# How point defects in crystals that contain bromine compare in change in volume per atom, density of states near the Fermi level and distance to the site's neighbours

The change in volume per atom, density of states near the Fermi level and distance to the site's neighbours of 8 point defects in crystals that contain bromine fill the table below. None of these numbers is measured. VASP computes them all with PBEsol.

```
crystal    crystal structure                      defect  change in volume (%)  DOS within 0.4 eV of the Fermi level (states/eV per atom)  mean distance to neighbours (Å)
Y2AsBr3               P4/mmm  Sn-doped, cell of 24 atoms                  2.38                                                       0.19                             3.06
Ti2BrNF2                Pmmm                      25% Te                  1.48                                                       0.35                             2.69
Na2BrN                 P-6m2   C-doped, cell of 32 atoms                  1.03                                                       0.27                             1.22
BaNa2BrN              P4/mmm                    12.5% Cd                  0.33                                                       0.17                             2.08
NdBi2BrO4             P4/mmm  Pb-doped, cell of 32 atoms                  0.09                                                       0.61                             2.40
K2OsBr6                Fm-3m   S-doped, cell of 36 atoms                 −1.46                                                       0.44                             2.11
NaTiBrN                  R3m                     14.3% S                 −1.64                                                       0.43                             3.04
Cu2SeBr                  R3m                      25% Cl                 −1.77                                                       0.52                             2.37
```

The density of states near the Fermi level ranges from 0.17 states/eV per atom for BaNa2BrN with 12.5% Cd up to 0.61 states/eV per atom for Pb-doped NdBi2BrO4. Sort the crystals by density of states near the Fermi level, and their changes in volume per atom mostly run the other way. The trend does not hold for Ti2BrNF2 with 25% Te and BaNa2BrN with 12.5% Cd. The density of states near the Fermi level of Ti2BrNF2 with 25% Te (0.35 states/eV per atom) exceeds that of BaNa2BrN with 12.5% Cd (0.17 states/eV per atom), while the change in volume per atom of Ti2BrNF2 with 25% Te (1.48 %) is larger than the 0.33 % of BaNa2BrN with 12.5% Cd. Pb-doped NdBi2BrO4 and NaTiBrN with 14.3% S break the pattern too. Pb-doped NdBi2BrO4 has the higher density of states near the Fermi level, 0.61 states/eV per atom against 0.43 states/eV per atom, yet its change in volume per atom of 0.09 % is larger than the −1.64 % of NaTiBrN with 14.3% S. The 4 crystals that contain nitrogen have a mean density of states near the Fermi level of 0.30 states/eV per atom, while the others average 0.44 states/eV per atom.